The 11 crystals of space group R3m in this table are compared by Young's modulus and c-axis product of resistivity and mean free path. The calculations used PBEsol and were run in the unnamed plane-wave code.

```
crystal   Young's modulus (GPa)  c-axis product of resistivity and mean free path (×10⁻¹⁶ Ω m²)
TiNbMoC2                    349                                                          14.670
NbAlC                       330                                                          25.408
VWPC                        291                                                          16.889
NbVPC                       290                                                          14.644
WGeC2                       238                                                          20.270
HfTiN2                      228                                                          12.542
ZrHfN2                      219                                                          12.548
TiMoN                       169                                                          11.198
ZrVC                        162                                                           8.849
BaNiCu2                      66                                                          31.820
BaZn2Ni                      47                                                          20.137
```

In this set of crystals, c-axis product of resistivity and mean free path and Young's modulus appear to be unrelated. The c-axis product of resistivity and mean free path hardly differs between WGeC2 and BaZn2Ni, 20.270 ×10⁻¹⁶ Ω m² against 20.137 ×10⁻¹⁶ Ω m², whereas the Young's modulus differs clearly, 238 GPa against 47 GPa.